For each of 10 arsenic vacancies, the table gives the maximum shift of a host atom, density of states near the Fermi level and outward shift of the neighbours as calculated with r2SCAN in the unnamed plane-wave code.

| crystal | crystal structure | defect | max. shift of a host atom (Å) | DOS within 0.4 eV of the Fermi level (states/eV per atom) | mean outward shift of neighbours (Å) |
|---|---|---|---|---|---|
| In5As4N | R3m | As vacancy (site 4 of 4), cell of 29 atoms | 0.4 | 0.11 | -0.200 |
| In8As5N3 | I-4m2 | As vacancy (site 1 of 2), cell of 31 atoms | 0.5 | 0.15 | -0.098 |
| LaOs4As12 | Im-3 | As vacancy, cell of 33 atoms | 0.2 | 0.17 | 0.138 |
| Ga2SbAs | R3m | As vacancy, cell of 27 atoms | 2.5 | 0.21 | -0.656 |
| Ta2AsP | Imm2 | As vacancy, cell of 35 atoms | 0.1 | 0.26 | -0.008 |
| TaNb7As2P6 | Cm | As vacancy (next to 6 Nb), cell of 31 atoms | 0.1 | 0.34 | -0.010 |
| BaCuAs | P6_3/mmc | As vacancy, cell of 23 atoms | 0.3 | 0.37 | 0.335 |
| Nb2AsP | Imm2 | As vacancy, +2% biaxial strain in the (001) plane, cell of 35 atoms | 0.1 | 0.38 | 0.018 |
| ZrAs | P6_3/mmc | As vacancy (site 2 of 2), cell of 31 atoms | 0.1 | 0.40 | 0.086 |
| BaPd2As2 | I4/mmm | As vacancy, cell of 24 atoms | 0.6 | 0.44 | 0.504 |

- The highest density of states near the Fermi level in the table belongs to the As vacancy in BaPd2As2, at 0.44 states/eV per atom, and the lowest to the As vacancy in In5As4N, at 0.11 states/eV per atom.
- There is a general tendency for a higher density of states near the Fermi level to be accompanied by a larger outward shift of the neighbours.
- The As vacancy in TaNb7As2P6 is an exception: its density of states near the Fermi level is higher than that of the As vacancy in LaOs4As12 (0.34 states/eV per atom against 0.17 states/eV per atom), yet its outward shift of the neighbours is smaller (-0.010 Å against 0.138 Å).